### Table of densities of states near the Fermi level for crystals that contain iridium

None of the numbers below were measured. The densities of states near the Fermi level of these 8 crystals that contain iridium were calculated with PBE in VASP 6.6.1. The atomic positions and cell shapes come from an earlier relaxation with LDA. Mean atomic masses need no calculations of this kind, since the formula fixes them.

| crystal | DOS within 0.2 eV of the Fermi level (states/eV per atom) | mean atomic mass (u) |
|---|---|---|
| Al6CuIrMo (I4mm) | 0.404 | 57.1 |
| PdIrSiGe (Pm) | 0.189 | 99.8 |
| CoIrRu (P3m1) | 1.192 | 117.4 |
| Au2PtIr (P-6m2) | 1.242 | 195.3 |
| NiIrGe2 (Pmc2_1) | 0.303 | 99.0 |
| YIr2Si2 (I4/mmm) | 0.336 | 105.9 |
| NiPt2IrSi2 (R-3m) | 0.600 | 116.2 |
| Pt3IrMo4 (Pmm2) | 0.585 | 145.2 |

No crystal in the table exceeds the density of states near the Fermi level of Au2PtIr, at 1.242 states/eV per atom, and none falls below that of PdIrSiGe, at 0.189 states/eV per atom. There is a clear tendency here for a higher mean atomic mass to come with a higher density of states near the Fermi level. Compare PdIrSiGe with Al6CuIrMo. PdIrSiGe has a higher mean atomic mass, 99.8 u against 57.1 u, and still its density of states near the Fermi level, at 0.189 states/eV per atom, is lower than that of Al6CuIrMo, at 0.404 states/eV per atom.

Whether all of these crystals can be made remains an open question that calculations of this kind do not answer, and some exist only on paper.